This screening covers 11 point defects in crystals that contain silicon. For each crystal, the substitution energy, change in volume per atom and distance to the site's neighbours were computed at the PET-OMAD-S level using UPET 0.3.1.

```
crystal      crystal structure                                                               defect  substitution energy (eV)  change in volume (%)  mean distance to neighbours (Å)
CdSiTeC                   P3m1                                           Al-doped, cell of 36 atoms                    -0.391                  0.01                           1.8957
Hf3Si3P8                  Imm2                                           Zr-doped, cell of 28 atoms                    -0.012                  0.28                           2.6175
Si3Ge                     Pmm2     P-doped, +1% biaxial strain in the (100) plane, cell of 32 atoms                     0.152                 -0.27                           2.3510
WSiGe                       Cm                                           Ga-doped, cell of 45 atoms                    -0.137                 -0.04                           2.6691
Ti2SiGe                   P2/m  Sb-doped, +1.5% biaxial strain in the (001) plane, cell of 24 atoms                     0.592                  1.66                           2.8996
LiRh2Si2                P4/mbm                                           Ge-doped, cell of 30 atoms                     0.654                  0.73                           2.6176
SiC                     P6_3mc                                            P-doped, cell of 32 atoms                     0.792                 -0.62                           1.8365
WMo3Si4Ge4                P4mm                                           Bi-doped, cell of 24 atoms                     3.314                  4.09                           2.7817
Cu2HgSiTe4               I-42m                                           Ga-doped, cell of 32 atoms                    -0.693                  0.34                           2.6192
SiGe                      Pmm2                                           As-doped, cell of 24 atoms                     0.442                  0.38                           2.4636
Hf3Rh3Si2Ge                P-6                                           As-doped, cell of 27 atoms                     0.682                  0.70                           2.6197
```

Of all crystals listed, Sb-doped Ti2SiGe has the largest distance to the site's neighbours (2.8996 Å). P-doped SiC has the smallest distance to the site's neighbours (1.8365 Å). Crystals with a larger change in volume per atom tend to have a larger distance to the site's neighbours. The trend is not strict. Compare As-doped SiGe with Ga-doped WSiGe. The change in volume per atom is 0.38 % for As-doped SiGe and -0.04 % for Ga-doped WSiGe. The distance to the site's neighbours, however, is 2.4636 Å for As-doped SiGe and 2.6691 Å for Ga-doped WSiGe, so that of As-doped SiGe is smaller. Each defect is neutral. The energies are computed with the pure elements as the source and sink of exchanged atoms.